Calculated surface energy and work function of films that contain nickel

The surface energy and work function shown below were not measured but calculated, with PBEsol in VASP 6.6.1, for 8 films that contain nickel.

```
crystal         crystal structure    film  surface energy (J/m²)  work function (eV)
CoNiSiGe(010)              Pmn2_1  10.5 Å                   2.40                4.78
Ni2Cu3(10-11)                R-3m   6.4 Å                   2.28                4.79
NiCu(110)                  P4/mmm  14.0 Å                   2.26                4.98
CaNi2Si(10-10)           P6_3/mmc   3.4 Å                   1.86                3.80
Zn2NiCu(110)                 Pmmm   8.3 Å                   1.44                4.83
Ni4BiAs3(100)                Imm2   5.5 Å                   1.07                4.62
NiPdSiGe(110)                Pmm2   7.0 Å                   0.96                4.79
NiAs(11-20)             NiAs type   3.6 Å                   0.81                4.67
```

For these crystals, the work function varies without any clear link to the surface energy.